## Computed band gap and volume per atom of crystals that contain aluminium

Listed here are 11 crystals that contain aluminium with their band gap and volume per atom. These are calculated values, obtained with r2SCAN in the unnamed code, not measurements.

| crystal | structure | band gap (eV) | volume per atom (Å³) |
|---|---|---|---|
| Zr2AlRh4As | R-3m | 0.0 | 15.84 |
| Th2Al5Pt | Amm2 | 0.0 | 20.91 |
| TaCrAlC | P6_3mc | 0.0 | 12.68 |
| NbAlCuAg | P4mm | 0.0 | 15.24 |
| AlRh2Mo | P4/mmm | 0.0 | 13.85 |
| AlWB | Cmcm | 0.0 | 11.53 |
| Al4Ga3In | Pm | 0.0 | 17.95 |
| ThAl2Pt | Cmcm | 0.0 | 20.20 |
| Al2CoNi | P2_1 | 0.0 | 11.89 |
| Al6PN5 | P3m1 | 0.0 | 11.73 |
| ScAlIn4N6 | P3m1 | 1.0 | 14.52 |

Of the crystals listed, Th2Al5Pt has the largest volume per atom, at 20.91 Å³, and AlWB has the smallest volume per atom, at 11.53 Å³. No clear connection between the band gap and the volume per atom can be seen in these data.